Volume per atom and formation energy of crystals that contain hafnium

The following volume per atom and formation energy values were obtained from VASP calculations with PBEsol. The set comprised 11 crystals that contain hafnium. The mean atomic mass was not a result of the calculations. It followed from the chemical formula.

```json
[
  {"crystal": "HfSnTe4", "structure": "Imma", "mean atomic mass (u)": 135, "volume per atom (Å³)": 31.15, "formation energy (eV/atom)": -0.4191},
  {"crystal": "HfGe3Sn2S9", "structure": "Cmmm", "mean atomic mass (u)": 61, "volume per atom (Å³)": 24.80, "formation energy (eV/atom)": -0.1457},
  {"crystal": "Hf4P4C", "structure": "I4/mmm", "mean atomic mass (u)": 94, "volume per atom (Å³)": 23.03, "formation energy (eV/atom)": -0.4834},
  {"crystal": "HfTi2SiS8", "structure": "Pmma", "mean atomic mass (u)": 47, "volume per atom (Å³)": 19.15, "formation energy (eV/atom)": -1.0804},
  {"crystal": "SrHfZn6Ge3", "structure": "P-6", "mean atomic mass (u)": 80, "volume per atom (Å³)": 17.47, "formation energy (eV/atom)": -0.2410},
  {"crystal": "HfMoSi", "structure": "P3m1", "mean atomic mass (u)": 101, "volume per atom (Å³)": 17.31, "formation energy (eV/atom)": -0.1243},
  {"crystal": "HfSeO", "structure": "half-Heusler", "mean atomic mass (u)": 91, "volume per atom (Å³)": 16.98, "formation energy (eV/atom)": -1.4933},
  {"crystal": "ZrHf2NbO8", "structure": "P-42m", "mean atomic mass (u)": 56, "volume per atom (Å³)": 10.77, "formation energy (eV/atom)": -3.3080},
  {"crystal": "HfSiO4", "structure": "P2_1/m", "mean atomic mass (u)": 45, "volume per atom (Å³)": 10.55, "formation energy (eV/atom)": -3.1264},
  {"crystal": "HfWO4", "structure": "P4/mmm", "mean atomic mass (u)": 71, "volume per atom (Å³)": 10.15, "formation energy (eV/atom)": -2.5407},
  {"crystal": "HfTi3CN3", "structure": "P4mm", "mean atomic mass (u)": 47, "volume per atom (Å³)": 10.07, "formation energy (eV/atom)": -1.7083}
]
```

A higher formation energy mostly went together with a larger volume per atom. Against the tendency, HfMoSi shows a higher formation energy than HfSnTe4 (-0.1243 eV/atom vs. -0.4191 eV/atom), while its volume per atom is smaller (17.31 Å³ vs. 31.15 Å³). Of all entries, HfMoSi had the highest formation energy (-0.1243 eV/atom) and ZrHf2NbO8 the lowest (-3.3080 eV/atom). It was not determined here whether each crystal could actually be produced. Some existed only as calculated structures.